# Selenium-doped crystals: distance to the site's neighbours and change in volume per atom

For 10 selenium-doped crystals, the table reports the distance to the site's neighbours and change in volume per atom. These are calculated values: VASP was used with PBEsol throughout.

```
crystal    crystal structure                                                                defect  mean distance to neighbours (Å)  change in volume (%)
CuI              zinc blende                                            Se-doped, cell of 32 atoms                           2.3157                 −1.82
SrO                rock salt                                            Se-doped, cell of 32 atoms                           2.8074                  4.90
GaAl3N4                P-43m                                            Se-doped, cell of 32 atoms                           2.3453                  5.13
B2PN                     R3m                                            Se-doped, cell of 28 atoms                           1.9834                  1.22
Al2PN                    R3m  Se-doped, −1.5% biaxial strain in the (0001) plane, cell of 28 atoms                           2.3773                  0.20
Al4GaSb5                 R3m                                            Se-doped, cell of 40 atoms                           2.6107                 −0.55
Tl3Br2Cl               P-6m2                                            Se-doped, cell of 24 atoms                           3.1031                 −2.79
Rb2PtI6                Fm-3m                                            Se-doped, cell of 36 atoms                           2.4405                 −1.32
BaLa2PdO5             P4/mbm                                            Se-doped, cell of 36 atoms                           2.2898                  3.97
Ga5BiAs4                Imm2                                            Se-doped, cell of 30 atoms                           2.5771                  1.34
```

The distance to the site's neighbours ranges from 1.9834 Å for Se-doped B2PN to 3.1031 Å for Se-doped Tl3Br2Cl. There is no clear connection between the change in volume per atom and the distance to the site's neighbours among these crystals. For the 3 crystals in the table that contain nitrogen, the distance to the site's neighbours averages 2.2353 Å, while the remaining crystals average 2.5920 Å.